The table below gives the substitution energy, distance to the site's neighbours and density of states near the Fermi level of 10 point defects in crystals that contain tungsten. All values were calculated with PBEsol in the unnamed plane-wave code.

```
crystal     crystal structure                             defect  substitution energy (eV)  mean distance to neighbours (Å)  DOS within 0.4 eV of the Fermi level (states/eV per atom)
Ta5W4Mo                P4/mmm         Hf-doped, cell of 40 atoms                      0.57                            2.804                                                       0.78
Nb4WMo3                P4/mmm         Cr-doped, cell of 32 atoms                      0.53                            2.738                                                       0.71
Ir3W                 P6_3/mmc         Pt-doped, cell of 24 atoms                      0.39                            2.741                                                       0.59
W4Mo                     R-3m          V-doped, cell of 35 atoms                     -0.45                            2.707                                                       0.50
WP                    WC type          O-doped, cell of 36 atoms                      0.48                            2.453                                                       0.41
TaWS4                       –  Nb-doped, sheet, cell of 36 atoms                     -0.03                            2.447                                                       0.41
W2MoSi4Ge2               Fmm2          V-doped, cell of 27 atoms                     -0.33                            2.606                                                       0.23
WSiGe                      Cm         As-doped, cell of 36 atoms                      0.98                            2.695                                                       0.22
WSi2                   I4/mmm         Zn-doped, cell of 27 atoms                      3.75                            2.651                                                       0.19
WB3                      R-3m          C-doped, cell of 32 atoms                      1.43                            1.658                                                       0.13
```

As a rule, the distance to the site's neighbours is larger where the density of states near the Fermi level is higher, though the rule is not strict. The tendency does not hold for Nb-doped TaWS4 and Zn-doped WSi2. With 0.41 states/eV per atom against 0.19 states/eV per atom, Nb-doped TaWS4 has the higher density of states near the Fermi level, but with 2.447 Å against 2.651 Å, its distance to the site's neighbours is smaller. We also find the tendency broken for O-doped WP relative to As-doped WSiGe. Even though the density of states near the Fermi level of O-doped WP is higher (0.41 states/eV per atom, against 0.22 states/eV per atom for As-doped WSiGe), the computed distance to the site's neighbours of O-doped WP, 2.453 Å, is smaller than the 2.695 Å obtained for As-doped WSiGe.

The defects are neutral, and their energies are for atoms exchanged with the pure elements.